# Mean nearest-neighbour distance and surface energy of films with (001) faces: calculated values

Below are the mean nearest-neighbour distance and surface energy of 8 films with (001) faces, all calculated with MACE-MPA-0 using MACE.

\begin{tabular}{lrrrr}
\hline
crystal & crystal structure & film & mean nearest-neighbour distance (Å) & surface energy (J/m²) \\
\hline
MgTa2O6(001) & P4\_2/mnm & 9.2 Å & 1.9014 & 1.67 \\
Mg4Zn3O7(001) & C2/m & 13.4 Å & 2.0721 & 1.10 \\
HfO2(001) & I4\_1/amd & 5.2 Å & 2.0749 & 1.19 \\
ThN(001) & rock salt & 10.2 Å & 2.4427 & 1.04 \\
RuGe(001) & P2\_13 & 4.8 Å & 2.4636 & 1.48 \\
Ni4Mo(001) & I4/m & 3.5 Å & 2.4840 & 2.45 \\
WMo2Si6(001) & Immm & 14.4 Å & 2.5708 & 2.64 \\
Mo(001) & bcc & 11.1 Å & 2.6846 & 3.24 \\
\hline
\end{tabular}

Of the crystals in the table, Mo(001) has the largest mean nearest-neighbour distance, at 2.6846 Å, and MgTa2O6(001) has the smallest mean nearest-neighbour distance, at 1.9014 Å. Crystals with a higher surface energy mostly have a larger mean nearest-neighbour distance as well. MgTa2O6(001) does not follow this: its surface energy is higher than that of ThN(001) (1.67 J/m² against 1.04 J/m²), yet its mean nearest-neighbour distance is smaller (1.9014 Å against 2.4427 Å).